### Table of density of states near the Fermi level, mean nearest-neighbour distance, Fermi velocity and formation energy for crystals of three elements

This step of the workflow collects the density of states near the Fermi level, mean nearest-neighbour distance, Fermi velocity and formation energy of 13 crystals of three elements, each calculated with PW91 using Quantum ESPRESSO 7.5.

```
crystal     structure  DOS within 0.2 eV of the Fermi level (states/eV per atom)  mean nearest-neighbour distance (Å)  mean Fermi velocity (×10⁵ m/s)  formation energy (eV/atom)
Sb2AsN          P-4m2                                                       0.26                                2.435                             4.5                        0.57
ZrSiC2         P4/mmm                                                       0.22                                2.243                             6.8                        0.23
TiWGe             R3m                                                       1.06                                2.774                             2.9                        0.14
LiMgSn   half-Heusler                                                       0.45                                2.785                             8.2                       -0.12
LiAg2Ge       Heusler                                                       0.25                                2.787                             9.9                       -0.17
MgCuSn   half-Heusler                                                       0.35                                2.703                             9.7                       -0.20
TiTaSi2          Pmmm                                                       0.54                                2.598                             5.3                       -0.36
TiVSi2           Pmmm                                                       0.72                                2.553                             3.7                       -0.38
TiWC              R3m                                                       0.71                                2.112                             2.6                       -0.42
MgAuSn   half-Heusler                                                       0.35                                2.819                             9.7                       -0.47
ZrTiC2         P4/mmm                                                       0.15                                2.265                             4.8                       -0.84
TaInS2          P-6m2                                                       0.38                                2.589                             4.8                       -0.90
HfNbN            P3m1                                                       0.24                                2.222                             3.5                       -1.11
```

As a general tendency, the Fermi velocity and the mean nearest-neighbour distance rise together: crystals whose Fermi velocity is higher usually have a larger mean nearest-neighbour distance. One exception is ZrSiC2 compared with TiWGe: its Fermi velocity is higher, 6.8 ×10⁵ m/s against 2.9 ×10⁵ m/s, but its mean nearest-neighbour distance of 2.243 Å is smaller than the 2.774 Å of TiWGe. The mean nearest-neighbour distance ranges from 2.112 Å for TiWC to 2.819 Å for MgAuSn.